Lattice parameter c, minimum optical phonon frequency, maximum zone-centre phonon frequency without LO shift and minimum direct gap across crystals of space group C2/c that contain carbon

This covers 6 crystals of space group C2/c that contain carbon. For each one the table gives lattice parameter c, minimum optical phonon frequency, maximum zone-centre phonon frequency without LO shift and minimum direct gap, calculated with PBEsol in VASP.

```
crystal    c (Å)  min. optical phonon at Γ (cm⁻¹)  max. phonon at Γ, no LO shift (cm⁻¹)  minimum direct gap (eV)
Li2CO3    6.1379                               91                                1480.3                     5.13
CO2       7.2634                             −138                                1365.4                     7.15
CaC2      7.3003                               88                                1877.9                     2.41
MgC2      7.0933                              109                                1885.1                     3.40
SrC2      7.7321                               54                                1872.2                     2.33
CsLuC2O6  7.4668                               32                                1517.7                     4.58
```

If you sort by minimum direct gap, the maximum zone-centre phonon frequency without LO shift mostly drops as you go. A larger minimum direct gap tends to mean a lower maximum zone-centre phonon frequency without LO shift. It doesn't hold for every pair. MgC2 has a minimum direct gap of 3.40 eV and SrC2 one of 2.33 eV. Still, the maximum zone-centre phonon frequency without LO shift of MgC2 (1885.1 cm⁻¹) is higher than that of SrC2 (1872.2 cm⁻¹). CO2 has the largest minimum direct gap, at 7.15 eV. SrC2 has the smallest, at 2.33 eV. If a phonon frequency in the table is negative, read it as imaginary. That tells us the structure is unstable in this form.